The table holds the elastic constant C11 and mean nearest-neighbour distance of 18 crystals that contain tantalum. All values are my own calculations with MACE-MPA-0, run in MACE 0.3.16.

```
crystal                structure  C11 (GPa)  mean nearest-neighbour distance (Å)
Ti3Ta                      Fm-3m     108.86                                2.816
TaW7                       Im-3m     577.02                                2.765
TaPd5                      F-43m     275.12                                2.734
TaNbSi2                     R-3m     236.03                                2.543
TiTa3Co8                   P-4m2     329.81                                2.504
TaNb2Co8Mo                   R3m     334.93                                2.482
Ta2Co3Si4                  P-3m1     241.23                                2.341
Cs2TaNbO6                 P4/mmm     309.45                                2.250
Ba4ScTa2SbO12             P4/mmm     226.45                                2.203
TaNb3CN3                     R3m     321.08                                2.199
KSrTaNbO6                  F-43m     339.67                                2.188
KTaO3           cubic perovskite     374.65                                2.182
Ba4TaNbAl2O12             I4/mmm     298.31                                2.158
KNaTaNbO6                     R3     183.14                                2.052
ErTaO4                     I-4m2     310.41                                2.025
TaW5N6                      P3m1     295.56                                1.994
Na2Li2Ta3NbO12                R3     190.98                                1.992
TaSi4C5                     P3m1     376.45                                1.931
```

The highest elastic constant C11 here belongs to TaW7, at 577.02 GPa. At the other end is Ti3Ta, with 108.86 GPa. As far as I can tell, the elastic constant C11 and the mean nearest-neighbour distance vary independently in this table.